This table holds the minimum direct gaps of 8 crystals of space group Pnnm. The numbers come from r2SCAN calculations run in VASP. Structure relaxation was a separate step. It used another method, PBE. The column with mean atomic mass is not a result of the calculations. It follows directly from the formula.

```
crystal  mean atomic mass (u)  minimum direct gap (eV)
AlH3                        8                     3.92
Al2O3                      20                     3.98
MoP2O8                     26                     1.30
P2TeO8                     29                     0.37
WP2O8                      34                     1.85
FeP2                       39                     0.88
FeAs2                      69                     0.66
FeTe2                     104                     0.82
```

The minimum direct gap is largest for Al2O3 (3.98 eV) and smallest for P2TeO8 (0.37 eV). As a rule, a larger minimum direct gap comes with a lower mean atomic mass. There may be exceptions. Not all crystals follow it. FeP2 has a larger minimum direct gap than P2TeO8, 0.88 eV versus 0.37 eV. Its mean atomic mass, however, is higher: 39 u versus 29 u. Of the crystals listed, 3 contain iron. Their minimum direct gap averages 0.79 eV, against 2.28 eV for the others.